## Band gaps across crystals of space group I-4m2

Below are band gaps of 8 crystals of space group I-4m2. The values come from PBE0 calculations run in PySCF. Before this step, each structure was relaxed with r2SCAN. Atomic masses were taken from the formulas. They are not calculation output.

| crystal | mean atomic mass (u) | band gap (eV) |
|---|---|---|
| Al2BSb3 | 72 | 1.5 |
| Ga3As2P | 65 | 2.2 |
| Al2InSb3 | 89 | 2.0 |
| Al2GaSb3 | 81 | 1.9 |
| Sc2GeTe4 | 96 | 1.3 |
| In3As2P | 88 | 1.0 |
| Al3As2P | 44 | 2.9 |
| Al3Sb2As | 67 | 2.3 |

A higher mean atomic mass generally goes with a smaller band gap, though not in every case. Compare Al2InSb3 and Al2BSb3: mean atomic mass is 89 u and 72 u, band gap is 2.0 eV and 1.5 eV. So Al2InSb3 has the higher mean atomic mass but the larger band gap. The mean atomic mass of Al2InSb3 and In3As2P is almost equal, 89 u and 88 u. Their band gap differs clearly: 2.0 eV against 1.0 eV. At the top of the band gap range is Al3As2P with 2.9 eV. At the bottom is In3As2P with 1.0 eV. The 5 crystals that contain aluminium have a mean band gap of 2.1 eV. The others average 1.5 eV.